Calculated effective electron mass, mean nearest-neighbour distance, band gap and formation energy of crystals that contain gallium

We report here the effective electron mass, mean nearest-neighbour distance, band gap and formation energy of 12 crystals that contain gallium, as calculated at the PBEsol level in the unnamed code.

| crystal | electron mass (mₑ) | mean nearest-neighbour distance (Å) | band gap (eV) | formation energy (eV/atom) |
|---|---|---|---|---|
| LiGaS2 (I-42d) | 0.333 | 2.313 | 2.99 | −1.05 |
| Li2GaInO4 (C2/m) | 0.356 | 2.045 | 2.85 | −1.89 |
| YGa2InO6 (P-3m1) | 0.292 | 1.991 | 1.91 | −2.28 |
| Ga2Se3 (P6_122) | 0.125 | 2.389 | 1.09 | −0.53 |
| Al2GaInBN5 (R3m) | 0.278 | 1.820 | 1.09 | −0.65 |
| AlGaInN3 (P6_3mc) | 0.144 | 1.945 | 0.91 | −0.59 |
| Al2Ga4P5N (C2) | 0.167 | 2.191 | 0.87 | −0.46 |
| AlGaIn2Cd2O8 (R3m) | 0.183 | 2.016 | 0.85 | −1.74 |
| NaGa2AgTe4 (I-4) | 0.096 | 2.686 | 0.72 | −0.35 |
| Al2GaIn3As4P2 (P1) | 0.058 | 2.449 | 0.66 | −0.31 |
| AlGaInAs3 (Cc) | 0.041 | 2.478 | 0.58 | −0.31 |
| Al2GaInSb2AsP (Cm) | 0.076 | 2.490 | 0.57 | −0.20 |

LiGaS2 shows the largest band gap (2.99 eV) and Al2GaInSb2AsP the smallest (0.57 eV). Broadly speaking, the band gap follows the effective electron mass: where one is larger, the other is usually larger. The comparison of AlGaIn2Cd2O8 with Ga2Se3 runs counter to this trend. Although AlGaIn2Cd2O8 has the larger effective electron mass of the two (0.183 mₑ against 0.125 mₑ), its band gap is smaller (0.85 eV against 1.09 eV). Separating the table into the 7 crystals that contain aluminium and the others gives mean band gaps of 0.79 eV and 1.91 eV respectively.